This table holds calculated minimum direct gaps for 13 crystals that contain antimony. The calculations used PW91 and were run in FLEUR. All structures had first been relaxed using PBE. Mean atomic mass comes from the chemical formula, not from the calculations.

```
crystal,mean atomic mass (u),minimum direct gap (eV)
TlSbTe2 (R-3m),145.34,0.2
Al2GaInSb4 (P-4m2),90.69,0.2
Al2In2SbAs2P (Pm),73.27,0.3
GaAlSb2 (P-4m2),85.06,0.3
Ca2Mg4Bi3Sb (Cm),92.61,0.7
AlSb2AsP2 (P3m1),67.90,0.7
MgSb2O6 (P4_2/mnm),40.42,1.1
Pb4BiSb3O14 (R-3m),73.96,1.3
TaAg2SbO6 (R-3),61.44,1.7
Li3Sb (P6_3/mmc),35.65,1.8
Sr2AlSbO6 (Fm-3m),42.00,1.9
Sn4BiSb3O14 (R-3m),57.87,2.2
LiSbF4 (R-3m),34.12,3.6
```

The minimum direct gap and the mean atomic mass tend to move in opposite directions in this table. Compare Ca2Mg4Bi3Sb with Al2In2SbAs2P. The minimum direct gap is 0.7 eV for Ca2Mg4Bi3Sb and 0.3 eV for Al2In2SbAs2P. The mean atomic mass is 92.61 u for Ca2Mg4Bi3Sb and 73.27 u for Al2In2SbAs2P, so Ca2Mg4Bi3Sb has the higher mean atomic mass despite its larger minimum direct gap.